In VASP, with PBEsol, the volume per atom and density were calculated for 11 crystals of four elements, and the table reports the results. Unlike the other columns, the mean atomic mass comes from the formula rather than from the calculations.

| crystal | volume per atom (Å³) | density (g/cm³) | mean atomic mass (u) |
|---|---|---|---|
| La2VMoN4 (P-6m2) | 12.08 | 8.26 | 60.09 |
| Na3TaNb2O9 (Cm) | 12.34 | 5.20 | 38.65 |
| HfTi2NbSi4 (Pmmm) | 15.20 | 6.55 | 59.93 |
| AlIn2PN2 (Cm) | 16.76 | 5.21 | 52.60 |
| NiCuAgSn (Pmm2) | 14.79 | 9.79 | 87.20 |
| Al4GaB3Sb8 (Cm) | 24.72 | 4.97 | 74.01 |
| MgCd2Hg3O6 (Cm) | 16.10 | 8.14 | 78.91 |
| Si2Ge3SnP8 (Pm) | 21.51 | 3.53 | 45.75 |
| BaEuZr2O6 (P4/mmm) | 14.35 | 6.57 | 56.77 |
| Al4Co2PtRu (Cmmm) | 12.46 | 8.69 | 65.24 |
| Mg3PbTe2Se2 (Cm) | 30.80 | 4.67 | 86.66 |

The density and the volume per atom tend to move in opposite directions: crystals with a higher density mostly show a smaller volume per atom. With a density of 8.14 g/cm³, MgCd2Hg3O6 exceeds Na3TaNb2O9 (5.20 g/cm³) in this respect, yet the volume per atom of MgCd2Hg3O6, 16.10 Å³, is larger than that of Na3TaNb2O9, 12.34 Å³. In spite of the larger volume per atom of MgCd2Hg3O6, its atoms weigh 78.91 u on average against 38.65 u for Na3TaNb2O9, and this makes MgCd2Hg3O6 the denser crystal. At 9.79 g/cm³, the density of NiCuAgSn is the highest in the set. That of Si2Ge3SnP8, 3.53 g/cm³, is the lowest.

These results do not show whether each crystal can be made. Some are known only on paper.